Crystals that contain titanium: calculated mean nearest-neighbour distance and density

I calculated the mean nearest-neighbour distance and density of 13 crystals that contain titanium with MACE-MPA-0 in MACE 0.3.16 and list the results in the table below.

```
crystal,structure,mean nearest-neighbour distance (Å),density (g/cm³)
TiTaAl3Co3,Pmm2,2.562,7.4
Ti2RuOs,Heusler,2.673,10.9
Ba2Sc4ZrTiO12,Pm,2.107,5.0
CaTiRuPbO6,I-4,2.095,6.7
Hf3TiN4,R-3m,2.227,11.9
Ti5Al,P-62m,2.817,4.4
TiMo3CN3,P3m1,2.153,8.0
Ba2TiRuO6,Pmm2,2.150,6.4
Ba2YTi3O8,P4/mmm,2.150,5.7
Y4Ti2MnCuO12,P-1,2.035,5.3
HfTi2NbSi4,Pmmm,2.596,6.3
Ti6CoCu,P-6m2,2.691,5.6
TiPdGe,P-62m,2.577,8.0
```

I find the highest density for Hf3TiN4 and the lowest for Ti5Al, at 11.9 g/cm³ and 4.4 g/cm³ respectively. I find no clear relation between the mean nearest-neighbour distance and the density in this set. Averaged over the 5 crystals that contain oxygen, the density is 5.8 g/cm³. The remaining crystals average 7.8 g/cm³.